Table of mean nearest-neighbour distance and Fermi velocity for crystals of three elements

The table lists the mean nearest-neighbour distance and Fermi velocity of 8 crystals of three elements. All values were calculated with PBEsol in VASP 6.6.1.

<table>
<tr><th>crystal</th><th>mean nearest-neighbour distance (Å)</th><th>mean Fermi velocity (×10⁵ m/s)</th></tr>
<tr><td>MnCoNi (I4mm)</td><td>2.38</td><td>1.83</td></tr>
<tr><td>NiReP (half-Heusler)</td><td>2.36</td><td>2.14</td></tr>
<tr><td>Ti2CuRu (P4mm)</td><td>2.56</td><td>2.74</td></tr>
<tr><td>Co2RhIr (R-3m)</td><td>2.57</td><td>3.53</td></tr>
<tr><td>CuSbS2 (R3m)</td><td>2.34</td><td>4.81</td></tr>
<tr><td>InCu2Ag (P3m1)</td><td>2.59</td><td>9.31</td></tr>
<tr><td>LiGa2Au (Heusler)</td><td>2.72</td><td>10.44</td></tr>
<tr><td>InCu2Au (F-43m)</td><td>2.71</td><td>12.82</td></tr>
</table>

InCu2Au has the highest Fermi velocity in the table, at 12.82 ×10⁵ m/s. MnCoNi has the lowest, at 1.83 ×10⁵ m/s. In most cases, the crystal with the larger mean nearest-neighbour distance also has the higher Fermi velocity. MnCoNi and CuSbS2 form an exception. MnCoNi has the larger mean nearest-neighbour distance of the two, with 2.38 Å against 2.34 Å. Its Fermi velocity, however, is lower, with 1.83 ×10⁵ m/s against 4.81 ×10⁵ m/s.